Arsenic-doped crystals: calculated maximum gap near the Fermi level and substitution energy

The table below lists the maximum gap near the Fermi level and substitution energy of 15 arsenic-doped crystals, all calculated with r2SCAN in VASP.

```
crystal,crystal structure,defect,max. gap near the Fermi level (eV),substitution energy (eV)
ZnAg2GeTe4,I-4,"As-doped, cell of 32 atoms",0.34,0.96
CN,Pnnm,"As-doped, cell of 32 atoms",1.32,7.22
NaAlTeS,Pmm2,"As-doped, cell of 32 atoms",0.29,0.55
ZnN2O6,Pa-3,"As-doped, cell of 36 atoms",3.29,-1.97
Pb3SeS2,I4/mmm,"As-doped, cell of 30 atoms",0.57,1.82
Cd2TeSe,P3m1,"As-doped, cell of 36 atoms",0.74,1.98
TiSiC2,Cm,"As-doped, cell of 40 atoms",0.48,2.51
Ag3SbS3,R3c,"As-doped, cell of 42 atoms",1.17,0.30
HgCdTe2,P-4m2,"As-doped, cell of 32 atoms",0.26,1.17
Pb3O4,Pbam,"As-doped, cell of 28 atoms",0.29,-0.32
CdAg2SiS4,Pmn2_1,"As-doped, cell of 32 atoms",0.58,1.77
Zn5CdS6,P3m1,"As-doped, cell of 36 atoms",2.01,2.55
Si7Ge,P-43m,"As-doped, cell of 32 atoms",0.40,0.45
InP,wurtzite,"As-doped, cell of 36 atoms",1.04,-0.01
GaN,zinc blende,"As-doped, cell of 54 atoms",1.44,3.48
```

No clear connection between the substitution energy and the maximum gap near the Fermi level emerges from these data. We treat the defects as neutral, and take the pure elements as the source and sink of the exchanged atoms.